The table below lists the linear thermal expansion coefficient at 300 K and elastic constant C33 of 12 crystals that contain nickel. All values were calculated with PBEsol in VASP.

```
crystal,structure,linear thermal expansion at 300 K (×10⁻⁶/K),C33 (GPa)
NiIrRu2,P-6m2,6.88,561.2
Ni4W,I4/m,8.42,348.9
AlNi,WC type,11.76,335.0
LuNi2B2C,I4/mmm,6.90,325.1
YNi2B2C,I4/mmm,7.02,283.6
NiS,NiAs type,14.10,243.8
Ni3Se2,R32,10.71,204.2
NiSb,NiAs type,12.04,202.9
Al3Ni,P-6m2,16.39,197.6
ScNi,CsCl type,12.05,188.3
NiTe,NiAs type,13.96,176.5
TlNi2S2,I4/mmm,21.75,65.1
```

In most cases, a higher elastic constant C33 goes together with a smaller linear thermal expansion coefficient at 300 K. The trend does not hold for Ni4W and LuNi2B2C. Although Ni4W has the higher elastic constant C33 of the two (348.9 GPa against 325.1 GPa), its linear thermal expansion coefficient at 300 K is larger than that of LuNi2B2C (8.42 ×10⁻⁶/K against 6.90 ×10⁻⁶/K). The comparison of AlNi with YNi2B2C gives a further counterexample. The elastic constant C33 is higher for AlNi (335.0 GPa) than for YNi2B2C (283.6 GPa), while the linear thermal expansion coefficient at 300 K is larger for AlNi (11.76 ×10⁻⁶/K) than for YNi2B2C (7.02 ×10⁻⁶/K).